# Point defects in crystals that contain sulfur: maximum gap near the Fermi level and maximum atomic spin moment

For 6 point defects in crystals that contain sulfur, the maximum gap near the Fermi level and maximum atomic spin moment given below were obtained from BEEF-vdW calculations carried out in VASP 6.6.1. All values refer to crystal structures that had been relaxed with r2SCAN in an earlier step.

```
crystal	crystal structure	defect	max. gap near the Fermi level (eV)	max. spin moment of an atom (μB)
Ga2TeS2	I4_1md	As-doped, cell of 30 atoms	1.297	0.372
CaB2S4	Cccm	Sc-doped, cell of 42 atoms	1.902	0.633
CdS	wurtzite	Fe-doped, cell of 36 atoms	1.006	3.321
ZnS	P6_3mc	Re-doped, cell of 48 atoms	0.943	0.559
ZnCu2SiS4	Pmn2_1	Sb-doped, cell of 32 atoms	1.113	0.137
Ga2S3	P6_1	Pb-doped, cell of 30 atoms	1.412	0.216
```

With 1.902 eV, Sc-doped CaB2S4 has the largest maximum gap near the Fermi level of all entries, whereas the maximum gap near the Fermi level of Re-doped ZnS, 0.943 eV, is the smallest. The maximum gap near the Fermi level shows no systematic dependence on the maximum atomic spin moment for these crystals.